## A table of formation energy and mean nearest-neighbour distance for crystals that contain tellurium

What follows is a table of 9 crystals that contain tellurium with their formation energy and mean nearest-neighbour distance, each value calculated with mBEEF in VASP 6.6.1.

\begin{tabular}{lrr}
\hline
crystal & formation energy (eV/atom) & mean nearest-neighbour distance (Å) \\
\hline
Al2TeC (P-4m2) & -0.1618 & 2.1804 \\
Ga2TeSe2 (I4\_1md) & -0.5505 & 2.4598 \\
Al2CuAgTe4 (I-4) & -0.4635 & 2.6218 \\
ZnAl2Te4 (P-42m) & -0.5591 & 2.6415 \\
Al2HgTe4 (P-42m) & -0.4873 & 2.6703 \\
Al2CdTe4 (P-42m) & -0.5676 & 2.6727 \\
GeSb2Te2Se2 (R-3m) & 0.0959 & 2.8871 \\
GeBi2Te2Se2 (R-3m) & 0.0838 & 2.9042 \\
Cs8TeSeS2 (C2/m) & -1.2033 & 3.6110 \\
\hline
\end{tabular}

Between the formation energy and the mean nearest-neighbour distance I can see no clear relation in this table. Cs8TeSeS2 comes out with the largest mean nearest-neighbour distance in the table (3.6110 Å), and Al2TeC with the smallest mean nearest-neighbour distance (2.1804 Å). These calculations do not settle whether each of these crystals can be made, and some of them exist only on paper.